# Formation energy, mean nearest-neighbour distance and density of crystals that contain niobium

We calculate the formation energy, mean nearest-neighbour distance and density of 9 crystals that contain niobium with rev-vdW-DF2, running CP2K, and collect the results in this table. The formula alone fixes the mean atomic mass, so this column is not a calculated result.

<table>
<tr><th>crystal</th><th>structure</th><th>formation energy (eV/atom)</th><th>mean atomic mass (u)</th><th>mean nearest-neighbour distance (Å)</th><th>density (g/cm³)</th></tr>
<tr><td>Ta2NbCN2</td><td>Amm2</td><td>−1.1192</td><td>82.5</td><td>2.103</td><td>11.838</td></tr>
<tr><td>Ti4NbN5</td><td>R-3m</td><td>−1.8337</td><td>35.4</td><td>2.125</td><td>6.018</td></tr>
<tr><td>Ta3NbC4</td><td>Cmmm</td><td>−0.7329</td><td>85.5</td><td>2.217</td><td>12.845</td></tr>
<tr><td>Ti3Nb3Al2C4</td><td>P-3m1</td><td>−0.7655</td><td>43.7</td><td>2.266</td><td>5.536</td></tr>
<tr><td>NbV4Si3</td><td>I4/mcm</td><td>−0.4607</td><td>47.6</td><td>2.458</td><td>5.774</td></tr>
<tr><td>NbAlAs2Cl2</td><td>P2/m</td><td>−0.5661</td><td>56.8</td><td>2.556</td><td>4.457</td></tr>
<tr><td>NbPtTe2Se2</td><td>Pm</td><td>−0.3883</td><td>116.9</td><td>2.645</td><td>7.779</td></tr>
<tr><td>NbBiCl</td><td>P3m1</td><td>−0.4772</td><td>112.4</td><td>2.731</td><td>7.747</td></tr>
<tr><td>Nb3Sn</td><td>Pm-3n</td><td>−0.0769</td><td>99.4</td><td>2.743</td><td>8.726</td></tr>
</table>

- The mean nearest-neighbour distance and the formation energy tend to rise together: a larger mean nearest-neighbour distance usually comes with a higher formation energy.
- Ti4NbN5 and Ta2NbCN2 run against this tendency: Ti4NbN5 has the larger mean nearest-neighbour distance (2.125 Å against 2.103 Å), yet its formation energy is lower (−1.8337 eV/atom against −1.1192 eV/atom).
- Nearly equal mean nearest-neighbour distances (2.103 Å for Ta2NbCN2, 2.125 Å for Ti4NbN5) go with clearly different formation energies (−1.1192 eV/atom and −1.8337 eV/atom).

These results describe crystals that may or may not be made in practice, and some of them exist only on paper.